For 13 films with (0001) faces, the work function and density of states near the Fermi level were calculated with PBE in VASP 6.6.1 and collected in the table below.

```
crystal       crystal structure                     film  work function (eV)  DOS within 0.2 eV of the Fermi level (states/eV per atom)
Tl(0001)                      –  14 Å, Tl at the surface                 3.5                                                       0.53
Cu2Pd(0001)                   –  13 Å, Pd at the surface                 5.2                                                       0.41
ScHf3(0001)            P6_3/mmc                   10.1 Å                 4.2                                                       1.32
Co(0001)                      –  10 Å, Co at the surface                 4.9                                                       0.99
Ti2Co(0001)                   –  14 Å, Co at the surface                 4.1                                                       1.24
Ag(0001)                    hcp                   14.4 Å                 4.4                                                       0.30
Tb(0001)                      –   9 Å, Tb at the surface                 3.3                                                       5.50
Mg3Au(0001)            P6_3/mmc                    8.6 Å                 3.2                                                       0.38
LiZn3(0001)            P6_3/mmc                    8.7 Å                 4.1                                                       0.32
Zr(0001)                    hcp                   12.8 Å                 4.2                                                       1.29
Al2In3(0001)                  –  14 Å, Al at the surface                 4.1                                                       0.55
Ti3Sn(0001)            P6_3/mmc                    7.1 Å                 4.2                                                       2.04
Fe3Co2(0001)                  –   8 Å, Co at the surface                 4.3                                                       0.85
```

Between the work function and the density of states near the Fermi level, the table revealed no consistent tendency. No crystal in the table exceeded Cu2Pd(0001) in work function, which came to 5.2 eV, and none fell below Mg3Au(0001), at 3.2 eV.